### Calculated volume per atom and band gap for crystals that contain antimony

Listed are 10 crystals that contain antimony with their volume per atom and band gap, as calculated in SIESTA with PBEsol+D3.

| crystal | volume per atom (Å³) | band gap (eV) |
|---|---|---|
| Ba2BiSbO6 (Fm-3m) | 15.809 | 1.4 |
| Al4Sb3As (I-42m) | 27.535 | 1.1 |
| In4SbAsP2 (R3m) | 28.134 | 0.0 |
| Al3SbAs2 (I-4m2) | 24.948 | 1.2 |
| GaInSb2 (Ima2) | 31.511 | 0.0 |
| AlGaIn2Sb4 (Pmm2) | 31.535 | 0.2 |
| GaIn2Sb3 (Imm2) | 32.419 | 0.0 |
| Ga3In2Sb5 (I-4m2) | 30.899 | 0.0 |
| Bi2Sb2Te3Se3 (Pm) | 29.740 | 0.2 |
| Al2BiSb (R3m) | 30.541 | 0.5 |

Crystals that contain indium, 5 in all, averaged 0.0 eV in band gap, against 0.9 eV for the remaining ones. Where the volume per atom was larger, the band gap was mostly smaller. Against this tendency, AlGaIn2Sb4 had a larger volume per atom than In4SbAsP2 (31.535 Å³ and 28.134 Å³) but a larger band gap (0.2 eV and 0.0 eV).

PBEsol+D3 band gaps tend to be smaller than the measured ones. These results say nothing about whether each crystal can be made. Some of them exist only on paper.